## Young's modulus, longitudinal speed of sound and elastic constant C33, crystals that contain nitrogen

Young's modulus, longitudinal speed of sound and elastic constant C33 were calculated for 16 crystals that contain nitrogen with MACE-MPA-0 in MACE 0.3.16 and are collected below.

| crystal | structure | Young's modulus (GPa) | longitudinal speed of sound (km/s) | C33 (GPa) |
|---|---|---|---|---|
| HfMoN2 | P-6m2 | 327 | 6.27 | 611.1 |
| HfTaNbN3 | I4mm | 303 | 6.31 | 507.1 |
| ZrHfCN | P3m1 | 339 | 6.52 | 488.8 |
| ZrNbCN | P4/nmm | 383 | 8.13 | 472.9 |
| Hf2W3N5 | I4/mmm | 219 | 5.26 | 401.6 |
| Ti2Cr2AlN3 | P6_3mc | 271 | 7.90 | 356.6 |
| Sc4InN5 | I4/m | 333 | 8.45 | 349.1 |
| TaNbN2 | P3m1 | 121 | 5.37 | 301.8 |
| ZrCrSiN3 | P3m1 | 217 | 6.99 | 299.6 |
| MgSnN2 | R3m | 148 | 6.49 | 258.3 |
| Al5As2P2N | R3m | 61 | 6.26 | 190.7 |
| Ga3In5N8 | P-4 | 153 | 5.63 | 166.4 |
| Al6As3P2N | P31m | 89 | 6.35 | 165.4 |
| YAlIn2N4 | I-4 | 126 | 5.84 | 156.3 |
| YAlAsN | P3m1 | 47 | 4.99 | 95.7 |
| LiAu2N | P4/mmm | 58 | 3.09 | 93.4 |

In most rows a higher Young's modulus goes with a higher elastic constant C33. Exception: ZrNbCN has the higher Young's modulus (383 GPa vs 327 GPa for HfMoN2), but its elastic constant C33 is lower (472.9 GPa vs 611.1 GPa). One more deviation concerns Ga3In5N8 and TaNbN2. Of the two, Ga3In5N8 has the higher Young's modulus, 153 GPa to 121 GPa. Its elastic constant C33 (166.4 GPa) is nevertheless lower than that of TaNbN2 (301.8 GPa). HfMoN2 has the highest elastic constant C33 in the table, 611.1 GPa. LiAu2N has the lowest, 93.4 GPa. Averaged over the 4 crystals that contain hafnium, the elastic constant C33 is 502.2 GPa. Over the rest it is 242.2 GPa.